### Films that contain nickel, surface energy and mean nearest-neighbour distance

We ran PET-OMat-S+D3(BJ) calculations in UPET 0.3.1 for 8 films that contain nickel. The table gives the resulting surface energy and mean nearest-neighbour distance for each of them.

| crystal | crystal structure | film | surface energy (J/m²) | mean nearest-neighbour distance (Å) |
|---|---|---|---|---|
| NiRuSi2(001) | P2_1 | 4.6 Å | 2.533 | 2.36 |
| LuNiP(110) | half-Heusler | 4.1 Å | 1.604 | 2.37 |
| Ti2NiPtSi2(010) | Pmc2_1 | 21.7 Å | 3.028 | 2.41 |
| Y2Ni2SiTe(11-20) | R3m | 4.3 Å | 1.407 | 2.45 |
| ZrHfNi2Sn2(11-20) | R3m | 6.5 Å | 2.246 | 2.57 |
| LuY2Ni3Sb3(11-20) | P3m1 | 9.0 Å | 1.660 | 2.61 |
| K2NiAs2(100) | Cmcm | 12.8 Å | 0.462 | 2.72 |
| Lu3NiPt2Bi3(010) | Imm2 | 20.6 Å | 1.395 | 2.75 |

The mean nearest-neighbour distance and the surface energy tend to move in opposite directions: where the mean nearest-neighbour distance is larger, the surface energy is usually lower. ZrHfNi2Sn2(11-20) and LuNiP(110) go against this tendency. With a mean nearest-neighbour distance of 2.57 Å, ZrHfNi2Sn2(11-20) is above LuNiP(110) (2.37 Å), while the surface energy of ZrHfNi2Sn2(11-20), 2.246 J/m², is higher than that of LuNiP(110), 1.604 J/m². Looking at the mean nearest-neighbour distance column, the values range from 2.36 Å for NiRuSi2(001) up to 2.75 Å for Lu3NiPt2Bi3(010).